Using VASP 6.6.1 with PBEsol, I calculated the minimum optical phonon frequency, mean nearest-neighbour distance and band gap of 8 crystals that contain iodine, as listed below.

| crystal | min. optical phonon at Γ (cm⁻¹) | mean nearest-neighbour distance (Å) | band gap (eV) |
|---|---|---|---|
| FeSbI (Pmn2_1) | 108.9 | 2.5152 | 0.2 |
| Zn2AsI (R3m) | 37.9 | 2.4678 | 0.3 |
| Ca2AsI (P3m1) | 55.6 | 2.9468 | 1.8 |
| BaNa4S2I2 (P4/mmm) | 13.8 | 2.8721 | 1.9 |
| Cs2HfI6 (Fm-3m) | 14.6 | 3.1028 | 2.0 |
| CsICl2 (R-3m) | 41.7 | 2.8095 | 2.2 |
| CsMgI3 (P6_3/mmc) | 16.6 | 3.1350 | 3.0 |
| BaIF (half-Heusler) | -66.2 | 3.2566 | 4.7 |

The lowest minimum optical phonon frequency belonged to BaIF (-66.2 cm⁻¹) and the highest minimum optical phonon frequency to FeSbI (108.9 cm⁻¹). Crystals with a larger band gap mostly had a lower minimum optical phonon frequency. CsICl2 and BaNa4S2I2 did not fit this. The band gap of CsICl2 was larger (2.2 eV against 1.9 eV), but its minimum optical phonon frequency was higher, 41.7 cm⁻¹ against 13.8 cm⁻¹.

The table of phonon frequencies used negative values to mark imaginary frequencies. A structure with one of these was not stable as it stood.